The table below lists the surface energy and minimum direct gap of 11 films with (110) faces, all calculated with PBEsol in GPAW.

```
crystal          crystal structure    film  surface energy (J/m²)  minimum direct gap (eV)
CaCl2(110)                fluorite   4.7 Å                    0.2                      4.8
LuPO4(110)                I4_1/amd   7.2 Å                    1.0                      4.6
RbCl(110)                CsCl type  16.5 Å                    0.2                      4.4
ZnCl2(110)                   I-42d   5.8 Å                    0.2                      4.3
Rb4HCl3(110)                P4/mmm  16.2 Å                    0.1                      3.2
V2Cd2O7(110)                  C2/m  10.9 Å                    0.5                      2.7
ZnO(110)               zinc blende   9.7 Å                    1.1                      1.1
TiSiO4(110)                   Imm2   9.7 Å                    1.3                      0.9
InAs(110)              zinc blende   8.6 Å                    0.5                      0.8
InSb(110)              zinc blende  13.9 Å                    0.4                      0.5
Cs2SnI4Br2(110)               Imm2  19.8 Å                    0.1                      0.4
```

The minimum direct gap ranges from 0.4 eV for Cs2SnI4Br2(110) up to 4.8 eV for CaCl2(110). In this table, the surface energy and the minimum direct gap show no clear relation to each other.